The density of states near the Fermi level, Fermi velocity, formation energy and degree of spin polarisation near the Fermi level of selected crystals that contain palladium, as calculated

This data set lists the density of states near the Fermi level, Fermi velocity, formation energy and degree of spin polarisation near the Fermi level of 10 crystals that contain palladium, all calculated with LDA in GPAW 26.7.0.

```
crystal,DOS within 0.2 eV of the Fermi level (states/eV per atom),mean Fermi velocity (×10⁵ m/s),formation energy (eV/atom),degree of spin polarisation (%)
Mn2AuPd (Heusler),0.70,5.3,0.225,54.05
FePd (CsCl type),1.50,2.7,0.171,87.22
CoPd (NiAs type),1.01,3.3,0.131,72.40
Ni3Pd (Pmm2),1.92,1.8,0.094,80.36
Ni2Pd (CdI2 type),1.66,2.6,0.092,74.97
Co3Pd (Pmm2),0.79,3.2,0.083,61.22
CoPd (P-3m1),0.80,4.0,0.067,49.08
FePd (P4/mmm),0.62,4.8,0.010,53.27
CdNiPd2 (Pmm2),0.96,2.7,-0.075,30.90
ZnNiPd2 (Pmm2),0.95,2.7,-0.185,24.64
```

A higher formation energy mostly goes together with a higher degree of spin polarisation near the Fermi level in this set, with some exceptions. An example that runs the other way is Mn2AuPd, whose formation energy of 0.225 eV/atom is higher than the 0.094 eV/atom of Ni3Pd, while its degree of spin polarisation near the Fermi level, 54.05 %, is lower than the 80.36 % found for Ni3Pd. Among the crystals listed, the highest degree of spin polarisation near the Fermi level belongs to FePd (CsCl type) (87.22 %) and the lowest degree of spin polarisation near the Fermi level to ZnNiPd2 (24.64 %).